I calculated the band gap and maximum zone-centre phonon frequency without LO shift of 10 crystals that contain oxygen with PBE in CP2K, and the table below lists the results. Band gaps calculated with PBE are usually smaller than measured ones.

| crystal | structure | band gap (eV) | max. phonon at Γ, no LO shift (cm⁻¹) |
|---|---|---|---|
| Ba2SnPbO6 | Fm-3m | 0.000 | 644.1 |
| InAgO | half-Heusler | 0.000 | 111.5 |
| NbPbO3 | cubic perovskite | 0.000 | 507.0 |
| AlGaHg2O4 | P-3m1 | 0.000 | 575.0 |
| MnO | rock salt | 0.000 | 247.9 |
| Sr2PdO3 | Immm | 0.163 | 601.5 |
| CeSO | half-Heusler | 0.337 | 291.6 |
| ScAlCu2O4 | P-3m1 | 1.651 | 733.5 |
| Ti2N2O | Cmc2_1 | 2.035 | 849.5 |
| Hf2SiGeO8 | C2 | 4.599 | 1050.0 |

Hf2SiGeO8 has the highest maximum zone-centre phonon frequency without LO shift in the table, 1050.0 cm⁻¹, and InAgO the lowest, 111.5 cm⁻¹. There is a tendency for the band gap to be larger in crystals whose maximum zone-centre phonon frequency without LO shift is higher, but it does not hold for every pair. Compare Ba2SnPbO6 with CeSO: the first has the higher maximum zone-centre phonon frequency without LO shift (644.1 cm⁻¹ against 291.6 cm⁻¹) and still the smaller band gap (0.000 eV against 0.337 eV).